Memo on volume per atom, density and maximum zone-centre phonon frequency without LO shift of crystals that contain lithium

I ran SevenNet-l3i5 calculations in SevenNet 0.13.0 for 17 crystals that contain lithium and collected their volume per atom, density and maximum zone-centre phonon frequency without LO shift in the table below.

| crystal | volume per atom (Å³) | density (g/cm³) | max. phonon at Γ, no LO shift (cm⁻¹) |
|---|---|---|---|
| LiPbOF (P4/nmm) | 13.283 | 7.8 | 551.71 |
| RbLiSe (half-Heusler) | 33.354 | 2.8 | 141.48 |
| Li2InPb (Heusler) | 21.222 | 6.6 | 222.06 |
| LiNbS3 (R3c) | 19.646 | 3.3 | 433.40 |
| LiTi2AlO6 (Pmm2) | 13.335 | 2.8 | 938.54 |
| LiAlO2 (Cmmm) | 10.778 | 2.5 | 722.64 |
| BaLiAs (P-6m2) | 27.743 | 4.4 | 318.08 |
| LiInSnO4 (Pmc2_1) | 12.612 | 5.7 | 649.20 |
| Li2NbSbS6 (R3) | 20.149 | 3.5 | 367.97 |
| Li2GaPd (F-43m) | 14.287 | 5.5 | 378.02 |
| LiVGaS4 (Imma) | 18.734 | 3.2 | 392.85 |
| SrLi2Ta2O7 (I4/mmm) | 12.268 | 6.5 | 762.59 |
| LiAlFe4Se8 (F-43m) | 19.354 | 5.4 | 390.36 |
| NaLiSe (half-Heusler) | 22.773 | 2.6 | 233.32 |
| LiAl4Cu3O8 (C2) | 11.722 | 3.8 | 780.86 |
| CaLiAlCu (F-43m) | 18.106 | 3.2 | 322.92 |
| LiNb2BiO6 (P4/mmm) | 13.221 | 6.3 | 708.79 |

I see no clear relation between volume per atom and density in this table. I compute density as mean atomic mass over volume per atom. For mass in u and volume in Å³, the factor 1.6605 converts the result to g/cm³. LiPbOF and LiTi2AlO6 differ little in volume per atom (13.283 Å³ versus 13.335 Å³) and clearly in density (7.8 g/cm³ versus 2.8 g/cm³).